### Comparing sheets that contain oxygen by band gap and electron affinity

The table below lists the band gap and electron affinity of 7 sheets that contain oxygen, all calculated with PBEsol in GPAW 26.7.0.

```
crystal	band gap (eV)	electron affinity (eV)
HfSnO4	2.8	5.29
CdMoSeO6	3.3	5.07
InClO	2.7	4.92
WMoS2O2	1.3	4.28
TiGeO3	1.7	3.98
Sn4S3O	1.5	3.45
MnH2O2	0.0	1.66
```

HfSnO4 comes out with the largest electron affinity, at 5.29 eV, while MnH2O2 has the smallest electron affinity, at 1.66 eV. There is a rough trend that the band gap is larger where the electron affinity is larger. HfSnO4 and CdMoSeO6 go the other way. Although the electron affinity of HfSnO4 (5.29 eV) is larger than that of CdMoSeO6 (5.07 eV), the band gap of HfSnO4 (2.8 eV) is smaller than that of CdMoSeO6 (3.3 eV).